What follows are 6 sheets that contain tellurium with their effective electron mass and effective hole mass. Every value comes from our own r2SCAN+rVV10 calculations in VASP 6.6.1. The crystal structures were relaxed beforehand with PBE+D3(BJ), not with the method used for these values.

```
crystal,form,electron mass (mₑ),hole mass (mₑ)
Sb2TeSeS,2 layers,0.126,0.76
Bi2TeSe2,3 layers,0.106,0.30
GaIn5Te2Se4,single layer,0.190,0.26
GaInTeSe,single layer,0.169,0.22
BiSbTe2Se,single layer,0.139,0.53
Hf3TeSe5,2 layers,0.333,0.18
```

Of all the entries, Sb2TeSeS has the largest effective hole mass, at 0.76 mₑ, and Hf3TeSe5 has the smallest, at 0.18 mₑ. On the whole, the effective hole mass goes down as the effective electron mass goes up. Expect some exceptions. For Sb2TeSeS and Bi2TeSe2 the rule breaks down. The effective electron mass is 0.126 mₑ for Sb2TeSeS and 0.106 mₑ for Bi2TeSe2, while the effective hole mass is 0.76 mₑ for Sb2TeSeS and 0.30 mₑ for Bi2TeSe2, so the effective hole mass of Sb2TeSeS is larger.